For 8 crystals that contain calcium, the following table gives the static permittivity, electronic permittivity and density as calculated with r2SCAN in the unnamed plane-wave code.

\begin{tabular}{lrrrr}
\hline
crystal & structure & static relative permittivity & electronic relative permittivity & density (g/cm³) \\
\hline
CaSiF6 & Fm-3m & 4.2 & 1.78 & 2.485 \\
CaZrF6 & Fm-3m & 5.4 & 1.90 & 2.622 \\
Ca5MgSe6 & Cm & 6.2 & 3.75 & 2.875 \\
CaMgCdO3 & C2/m & 10.0 & 3.57 & 4.387 \\
CaMgSn2O6 & R3 & 10.3 & 3.61 & 5.395 \\
CaSe & rock salt & 11.0 & 5.08 & 3.784 \\
CaTe & rock salt & 11.5 & 5.88 & 4.287 \\
CaMg2S3 & P-3m1 & 13.7 & 4.86 & 2.643 \\
\hline
\end{tabular}

Crystals with a higher electronic permittivity tend to have a higher static permittivity as well, though the relation is not strict. The tendency does not hold for Ca5MgSe6 and CaMgCdO3. With 3.75 against 3.57, Ca5MgSe6 has the higher electronic permittivity, yet its static permittivity is lower: 6.2 against 10.0. CaMg2S3 has the highest static permittivity in the table, 13.7, and CaSiF6 has the lowest, 4.2.